Using SIESTA 5.4.2 with PBE+U, we calculated the effective hole mass and minimum direct gap for 9 crystals of three elements. The table shows what came out. All structures used here had first been relaxed with PBEsol. Note for the mean atomic mass: it comes from the formula alone, not from the calculations.

```
crystal	hole mass (mₑ)	mean atomic mass (u)	minimum direct gap (eV)
VAlO4 (I4_1/a)	1.454	23.7	2.292
ZrGeO4 (P2_1/c)	1.875	38.0	2.468
Mg2GeO4 (P-3m1)	4.746	26.5	3.490
LuVO4 (I4_1/a)	2.044	48.3	2.868
Ta3SbO10 (P4mm)	1.529	58.9	1.594
ZrGeO4 (P-42_1m)	1.960	38.0	2.440
Ta3SbO10 (Pmm2)	2.033	58.9	1.696
HfGeO4 (P-42_1m)	1.891	52.5	2.425
YVO4 (I4_1/a)	2.145	34.0	3.084
```

Mg2GeO4 has the largest effective hole mass here, 4.746 mₑ, while VAlO4 has the smallest effective hole mass, 1.454 mₑ. On the whole, the minimum direct gap goes up with the effective hole mass: where the effective hole mass is larger, the minimum direct gap tends to be larger too. Not every pair fits. Ta3SbO10 (Pmm2) has an effective hole mass of 2.033 mₑ and ZrGeO4 (P2_1/c) one of 1.875 mₑ, so the effective hole mass of Ta3SbO10 (Pmm2) is larger, but the minimum direct gap of Ta3SbO10 (Pmm2) is smaller: 1.696 eV, compared with 2.468 eV for ZrGeO4 (P2_1/c). LuVO4 and Ta3SbO10 (Pmm2) have nearly the same effective hole mass (2.044 mₑ and 2.033 mₑ) but clearly different minimum direct gaps: 2.868 eV and 1.696 eV.